**Survey of bulk modulus, band gap and volume per atom across crystals that contain aluminium**

The table below lists the bulk modulus, band gap and volume per atom of 8 crystals that contain aluminium, calculated with PBE in the unnamed code. The mean atomic mass is determined by the formula of each crystal and is therefore independent of the calculations.

| crystal | structure | bulk modulus (GPa) | mean atomic mass (u) | band gap (eV) | volume per atom (Å³) |
|---|---|---|---|---|---|
| VCr2AlO6 | R3 | 218.26 | 28 | 0.2 | 9.7 |
| Al2GaAsP2 | Imm2 | 75.46 | 43 | 1.5 | 21.7 |
| ScAlGa2O6 | R3 | 191.41 | 31 | 3.7 | 10.1 |
| Ti2AlGa | Pmmm | 115.82 | 48 | 0.0 | 16.0 |
| Sc2AlBiO6 | R3 | 157.55 | 42 | 2.6 | 12.2 |
| Al2BiAs | P3m1 | 49.20 | 84 | 0.0 | 28.1 |
| Al4NiAg3 | R-3m | 103.38 | 61 | 0.0 | 15.7 |
| HfAl3 | I4/mmm | 105.18 | 65 | 0.0 | 17.2 |

An inverse relation between volume per atom and bulk modulus is apparent. Crystals whose volume per atom is larger generally have a lower bulk modulus, though not in every case. Ti2AlGa and Al4NiAg3 go against this tendency. Ti2AlGa has the larger volume per atom of the two (16.0 Å³ against 15.7 Å³). Yet its bulk modulus is higher: 115.82 GPa against 103.38 GPa. Taking separately the 3 crystals that contain oxygen, one finds a mean bulk modulus of 189.07 GPa for them and of 89.81 GPa for the rest. VCr2AlO6 shows the highest bulk modulus in the set, 218.26 GPa, while the lowest bulk modulus, 49.20 GPa, is found for Al2BiAs.